Elastic constant C12 and elastic constant C33 across crystals of space group P-4m2

Here we have 11 crystals of space group P-4m2, and the table gives their elastic constant C12 and elastic constant C33 as we calculate them with SevenNet-0 in SevenNet. We work out the mean atomic mass from the formula, so it isn't a result of the calculations.

```
crystal     C12 (GPa)  mean atomic mass (u)  C33 (GPa)
CuBiTe2          28.5                 131.9         52
La2MnCoSi2       45.6                  74.6         72
SiGe3            40.7                  61.5         90
Mn2NiCuSb2       71.5                  79.3        114
YGaN2            64.0                  46.7        131
ZnCdO2           68.4                  52.4        138
TiNbO4          210.2                  34.1        167
ZrNbO4          184.1                  41.4        182
TaSiC2           63.3                  58.3        210
HfNbO4          193.7                  55.9        211
FeNi3Pd3Pt      207.0                  93.3        222
```

If we scan the elastic constant C33 column, FeNi3Pd3Pt comes out on top and CuBiTe2 ends up at the bottom. When the elastic constant C33 goes up, the elastic constant C12 mostly goes up with it. TaSiC2 breaks this: its elastic constant C33 is 210 GPa against 114 GPa for Mn2NiCuSb2, so it has the higher elastic constant C33, yet its elastic constant C12 of 63.3 GPa is lower than the 71.5 GPa of Mn2NiCuSb2. The same thing happens with HfNbO4 and TiNbO4. Going from TiNbO4 to HfNbO4, the elastic constant C33 rises from 167 GPa to 211 GPa, and still the elastic constant C12 of HfNbO4, at 193.7 GPa, is lower than the 210.2 GPa of TiNbO4. Group the 3 crystals that contain niobium together, and their mean elastic constant C33 comes to 187 GPa. The rest come to 129 GPa. The elastic constant C33 increases all the way along this series, where only one element moves down its group: TiNbO4 167 GPa, ZrNbO4 182 GPa, HfNbO4 211 GPa.